### Results for films with (001) faces that contain nickel: density of states near the Fermi level and net spin moment per atom

The density of states near the Fermi level and net spin moment per atom of 7 films with (001) faces that contain nickel follow, all computed in FLEUR with WC. A prior relaxation with PBEsol supplies the structures used here.

```
crystal         crystal structure                     film  DOS within 0.2 eV of the Fermi level (states/eV per atom)  net moment per atom (μB)
Ni(001)                       fcc                    6.9 Å                                                      1.775                     0.667
MnFe2Ni3(001)                P2/m                    6.1 Å                                                      1.190                     1.697
NiCu4Ru2(001)                   –   8 Å, Ru at the surface                                                      1.339                     0.194
Ni2Au5Pd3(001)                  –  12 Å, Ni at the surface                                                      1.120                     0.149
MgFeNiO3(001)                   –  13 Å, Ni at the surface                                                      0.519                     0.945
MgNiO2(001)                     –   8 Å, Ni at the surface                                                      0.268                     0.432
Co3Ni2(001)                  C2/m                   11.6 Å                                                      1.182                     1.273
```

Of all entries, MgNiO2(001) shows the lowest density of states near the Fermi level, 0.268 states/eV per atom, and Ni(001) the highest density of states near the Fermi level, 1.775 states/eV per atom. The density of states near the Fermi level and the net spin moment per atom show no clear relation here.